Results for sheets that contain sulfur: minimum direct gap, electron affinity and ionisation energy

Each row of the table is one of 10 sheets that contain sulfur, with its minimum direct gap, electron affinity and ionisation energy as obtained from PBEsol calculations in GPAW. The calculations start from structures that were relaxed earlier with PBE.

| crystal | minimum direct gap (eV) | electron affinity (eV) | ionisation energy (eV) |
|---|---|---|---|
| MgSnP2S6 | 2.3 | 3.974 | 5.8 |
| Ga3Se2S | 2.0 | 4.036 | 5.9 |
| Pt3Se4S2 | 1.6 | 4.420 | 5.9 |
| TaReS4 | 1.5 | 4.521 | 5.7 |
| In3Se2S | 1.5 | 4.652 | 6.1 |
| Bi4Te2Se3S | 1.0 | 4.993 | 5.7 |
| ZrHf2SeS5 | 1.0 | 5.217 | 6.1 |
| SnS2 | 1.7 | 5.323 | 6.8 |
| Bi4Se3S3 | 1.2 | 5.344 | 6.2 |
| MoS3 | 1.3 | 5.387 | 6.5 |

In this table, a larger minimum direct gap mostly goes along with a smaller electron affinity. One exception is SnS2 compared with TaReS4: its minimum direct gap is larger, 1.7 eV against 1.5 eV, but its electron affinity of 5.323 eV is larger than the 4.521 eV of TaReS4.